# Formation energy, density and volume per atom for crystals that contain carbon

I computed formation energy, density and volume per atom for 20 crystals that contain carbon with PET-OMAD-S, using UPET. The results are in the table.

| crystal | formation energy (eV/atom) | density (g/cm³) | volume per atom (Å³) |
|---|---|---|---|
| Ta2Nb2CN3 (Cmm2) | -1.132 | 11.573 | 10.79 |
| BaC2 (I4/mmm) | 0.173 | 4.004 | 22.31 |
| Ge2C (Imma) | 0.513 | 5.877 | 14.81 |
| TaNb4C5 (P-6m2) | -0.254 | 8.982 | 11.33 |
| Si2SnC (Cm) | 0.424 | 4.447 | 17.45 |
| Zr3Si5Ge4C4 (Pm) | -0.082 | 5.275 | 14.81 |
| HfTaNb2C2 (P3m1) | -0.602 | 11.053 | 14.25 |
| HfSi5Ge5C (Cm) | 0.056 | 4.810 | 19.97 |
| HfNbC2 (P4/nmm) | -0.841 | 10.574 | 11.60 |
| Zr3Ti3C2N4 (Pmm2) | -1.610 | 6.347 | 10.84 |
| WMoC2 (Imm2) | -0.234 | 12.314 | 10.24 |
| Si7C (R3m) | 0.200 | 2.482 | 17.45 |
| SiGe6C5 (Cm) | 0.659 | 5.426 | 13.36 |
| Zr2NbC3 (Immm) | -0.876 | 7.139 | 12.07 |
| HfTiC2 (Cm) | -0.919 | 9.332 | 11.14 |
| Ta6AlGeC4 (P-6m2) | -0.609 | 13.141 | 12.99 |
| Sn3C (Pm) | 0.521 | 6.255 | 24.43 |
| Hf2TiC3 (I4/mmm) | -0.936 | 10.562 | 11.55 |
| CsBC7 (Amm2) | -0.119 | 2.888 | 14.56 |
| Ta2Nb2CN3 (P-6m2) | -0.983 | 11.608 | 10.76 |

- The volume per atom ranges from 10.24 Å³ for WMoC2 to 24.43 Å³ for Sn3C.
- Crystals with a larger volume per atom mostly have a higher formation energy too.
- HfSi5Ge5C and SiGe6C5 go against this. HfSi5Ge5C has the larger volume per atom (19.97 Å³ against 13.36 Å³), yet its formation energy is lower: 0.056 eV/atom against 0.659 eV/atom.
- Averaged over the 3 crystals that contain nitrogen, the volume per atom is 10.80 Å³. For the others it is 14.96 Å³.